Computed band gaps for crystals of space group R3m that contain sulfur

Listed below are 13 crystals of space group R3m that contain sulfur together with their band gaps. These values were obtained from calculations with revTPSS performed in VASP. The crystal structures had been relaxed beforehand with PBEsol. The column for the mean atomic mass was determined by the formula of each compound, not by the calculations.

| crystal | mean atomic mass (u) | band gap (eV) |
|---|---|---|
| LaInTeS | 103.35 | 0.770 |
| Zn3Cd2S5 | 58.13 | 1.613 |
| BiSbTe2S | 123.60 | 0.000 |
| InSbTe2S | 104.77 | 0.000 |
| Zn2Hg3Se2S3 | 98.67 | 0.207 |
| Zn2Pb3Se2S3 | 100.65 | 0.824 |
| CaMgSO | 28.11 | 2.215 |
| Zn3Cd2Se2S3 | 67.51 | 1.452 |
| Ge2TeS | 76.23 | 0.347 |
| SrMgSO | 40.00 | 2.372 |
| BaMgSO | 52.42 | 2.639 |
| CdHgS2 | 94.28 | 0.310 |
| MgZn3S4 | 43.59 | 2.461 |

A tendency was apparent for the band gap to be smaller in crystals whose mean atomic mass was higher. This did not hold for BaMgSO and CaMgSO. The mean atomic mass of BaMgSO, 52.42 u, exceeded that of CaMgSO, 28.11 u, but the band gap of BaMgSO was larger, at 2.639 eV against 2.215 eV.